For 7 crystals that contain tungsten, the elastic constant C44, Drude plasma energy and Young's modulus listed here were calculated with PBEsol, using the unnamed code.

```
crystal	structure	C44 (GPa)	Drude plasma energy (eV)	Young's modulus (GPa)
AlWC2	P3m1	54.17	3.481	173.45
Al2PtW	P4/mmm	125.44	6.441	227.41
TaNbW2	Heusler	75.17	8.206	235.47
AlWN2	P3m1	70.72	3.464	272.46
Ta2IrW	Heusler	126.52	5.462	305.34
TaWSiC	P3m1	187.05	4.076	311.54
Ta3WC2	P3m1	142.47	4.605	394.05
```

Between AlWC2 and TaWSiC lies the full spread in elastic constant C44, from 54.17 GPa to 187.05 GPa. A higher elastic constant C44 is, for the most part, accompanied by a higher Young's modulus.

One exception is Al2PtW: its elastic constant C44 is higher than that of AlWN2 (125.44 GPa against 70.72 GPa), yet its Young's modulus, 227.41 GPa, is lower than that of AlWN2, 272.46 GPa. Splitting the table, the 4 crystals that contain tantalum average 132.80 GPa in elastic constant C44, and the rest 83.44 GPa.